# Calculated maximum atomic spin moments for crystals that contain manganese

For 8 crystals that contain manganese, the maximum atomic spin moments were calculated with optB88-vdW using VASP, and the results are collected in the table below. Structural relaxation was done beforehand, with PBEsol. The mean atomic mass needs no calculation, since it follows from the formula alone.

| crystal | structure | mean atomic mass (u) | max. spin moment of an atom (μB) |
|---|---|---|---|
| MnCoNi6 | P4/mmm | 58.25 | 3.234 |
| MnFe2Ni2Pt3 | Pmmm | 108.66 | 3.208 |
| YMn6Sn6 | P6/mmm | 86.98 | 2.181 |
| NbMnSi2Pb2 | C2/m | 103.07 | 3.428 |
| MnFe2Ni12Pt | R-3m | 66.63 | 3.048 |
| Mn2ZnS3 | C2/m | 45.24 | 3.962 |
| TaMnSi2Pb2 | C2/m | 117.74 | 3.434 |
| HfMn6Sn6 | P6/mmm | 93.88 | 2.213 |

The maximum atomic spin moment and the mean atomic mass do not appear to be related in any clear way for these crystals. The largest maximum atomic spin moment here is that of Mn2ZnS3, 3.962 μB, and the smallest is found for YMn6Sn6, 2.181 μB. Compare MnCoNi6 and MnFe2Ni2Pt3. Their maximum atomic spin moments are close, 3.234 μB and 3.208 μB, yet their mean atomic masses are not: 58.25 u for MnCoNi6 against 108.66 u for MnFe2Ni2Pt3.